**Crystals of space group R-3m: elastic constant C12, Young's modulus and band gap**

This table lists the elastic constant C12, Young's modulus and band gap of 6 crystals of space group R-3m. All values were calculated with r2SCAN+rVV10 in VASP 6.6.1.

| crystal | C12 (GPa) | Young's modulus (GPa) | band gap (eV) |
|---|---|---|---|
| GeSnN2 | 113 | 204.8 | 0.00 |
| Bi2Te2Se | 20 | 46.7 | 0.50 |
| C | 189 | 295.3 | 0.00 |
| SnPbI4 | 10 | 18.2 | 2.22 |
| InAgO2 | 79 | 81.9 | 0.70 |
| HfGeN2 | 87 | 268.1 | 0.32 |

Across the table, a larger band gap tends to go with a lower elastic constant C12. Compare InAgO2 with Bi2Te2Se. Although InAgO2 has the larger band gap (0.70 eV, against 0.50 eV), its elastic constant C12 of 79 GPa is higher than the 20 GPa of Bi2Te2Se.